Films that contain zirconium: density of states near the Fermi level, mean nearest-neighbour distance, work function and surface energy

We calculated the density of states near the Fermi level, mean nearest-neighbour distance, work function and surface energy for 11 films that contain zirconium using PBE in Quantum ESPRESSO, and the results are gathered in the table.

| crystal | crystal structure | film | DOS within 0.2 eV of the Fermi level (states/eV per atom) | mean nearest-neighbour distance (Å) | work function (eV) | surface energy (J/m²) |
|---|---|---|---|---|---|---|
| ZrTiNbN3(010) | Imm2 | 8.9 Å | 0.5 | 2.14 | 2.648 | 1.293 |
| ZrC(110) | rock salt | 10.0 Å | 0.3 | 2.24 | 3.221 | 3.224 |
| ZrHfSi4(100) | Pmma | 7.3 Å | 0.4 | 2.53 | 4.283 | 1.500 |
| ZrTe(100) | Pnma | 7.4 Å | 0.7 | 2.86 | 4.462 | 0.960 |
| ZrTiCu2(110) | P4/mmm | 6.7 Å | 1.3 | 2.63 | 3.884 | 1.682 |
| ZrHf2CN2(10-10) | P-3m1 | 8.4 Å | 0.3 | 2.14 | 3.815 | 2.665 |
| Zr2TiC3(001) | Immm | 14.6 Å | 0.3 | 2.23 | 3.213 | 3.144 |
| Zr2HfN3(001) | I4/mmm | 6.9 Å | 0.4 | 2.23 | 2.151 | 1.429 |
| Zr2Hf3N5(100) | C2/m | 4.7 Å | 0.3 | 2.07 | 3.909 | 2.451 |
| ZrTiGe2(11-20) | R-3m | 5.7 Å | 0.8 | 2.59 | 4.254 | 1.748 |
| ZrHfCo4Si4(010) | C2/m | 3.7 Å | 0.9 | 2.32 | 4.656 | 2.332 |

For the 3 entries that contain carbon, the density of states near the Fermi level averages 0.3 states/eV per atom. For all other entries the average is 0.7 states/eV per atom. As a rough rule in this set, the higher the density of states near the Fermi level, the larger the mean nearest-neighbour distance, with some pairs breaking the pattern. The trend does not hold for ZrTiNbN3(010) compared with ZrC(110). Although ZrTiNbN3(010) has the higher density of states near the Fermi level, 0.5 states/eV per atom against 0.3 states/eV per atom, its mean nearest-neighbour distance of 2.14 Å is smaller than the 2.24 Å of ZrC(110). ZrHfCo4Si4(010) is another exception. Its density of states near the Fermi level is higher than that of ZrTe(100) (0.9 states/eV per atom against 0.7 states/eV per atom), yet its mean nearest-neighbour distance, at 2.32 Å, is smaller than the 2.86 Å of ZrTe(100).